Crystals of space group P3m1: computed volume per atom, density of states near the Fermi level and band gap

We look at 11 crystals of space group P3m1 in this table. The volume per atom, density of states near the Fermi level and band gap were calculated with WC, using GPAW 26.7.0.

```
crystal    volume per atom (Å³)  DOS within 0.2 eV of the Fermi level (states/eV per atom)  band gap (eV)
GaIn2Sb3                  32.36                                                        0.0           0.00
GeSn                      28.59                                                        0.1           0.00
HfWC                      13.86                                                        0.4           0.00
Si3C                      14.54                                                        0.2           0.00
GaInSbP                   27.00                                                        0.2           0.00
AlGa2SbN2                 16.04                                                        0.2           0.00
HfWB                      14.52                                                        0.8           0.00
HfTaC                     14.73                                                        0.9           0.00
WSiC2                     11.56                                                        0.3           0.00
GaBSbN                    15.04                                                        0.1           0.00
InBP2                     17.71                                                        0.1           0.00
```

GaIn2Sb3 has the largest volume per atom in the table, at 32.36 Å³. WSiC2 has the smallest volume per atom, at 11.56 Å³. Crystals with a larger volume per atom tend to have a lower density of states near the Fermi level. The tendency does not always hold. For GaInSbP the volume per atom is 27.00 Å³, for GaBSbN it is 15.04 Å³. The density of states near the Fermi level of GaInSbP is 0.2 states/eV per atom, which is higher than the 0.1 states/eV per atom of GaBSbN.